## Mean nearest-neighbour distance and basal-plane phonon-limited resistivity at 300 K of crystals of space group I4/mmm

We calculated the mean nearest-neighbour distance and basal-plane phonon-limited resistivity at 300 K of 12 crystals of space group I4/mmm with r2SCAN, using the unnamed code. The results are summarized in the table.

| crystal | mean nearest-neighbour distance (Å) | basal-plane phonon-limited resistivity at 300 K (μΩ cm) |
|---|---|---|
| Zr3In | 3.090 | 33.1 |
| AuPt3 | 2.812 | 13.7 |
| Ta2W | 2.783 | 10.1 |
| CuPt3 | 2.733 | 21.3 |
| SrGa4 | 2.732 | 14.8 |
| Ti2Cu | 2.691 | 25.0 |
| CaAg2Ge2 | 2.673 | 14.4 |
| CuPt2 | 2.643 | 10.0 |
| ZrCu2Si2 | 2.424 | 24.5 |
| Hf2TiC3 | 2.222 | 22.2 |
| Ti3WC4 | 2.158 | 26.5 |
| Ti4CN3 | 2.107 | 12.5 |

There is no clear connection between the mean nearest-neighbour distance and the basal-plane phonon-limited resistivity at 300 K of these crystals. The highest basal-plane phonon-limited resistivity at 300 K in the table belongs to Zr3In, at 33.1 μΩ cm, and the lowest to CuPt2, at 10.0 μΩ cm. The crystals Ti2Cu and CaAg2Ge2 have nearly the same mean nearest-neighbour distance (2.691 Å and 2.673 Å), but clearly different values of the basal-plane phonon-limited resistivity at 300 K: 25.0 μΩ cm and 14.4 μΩ cm.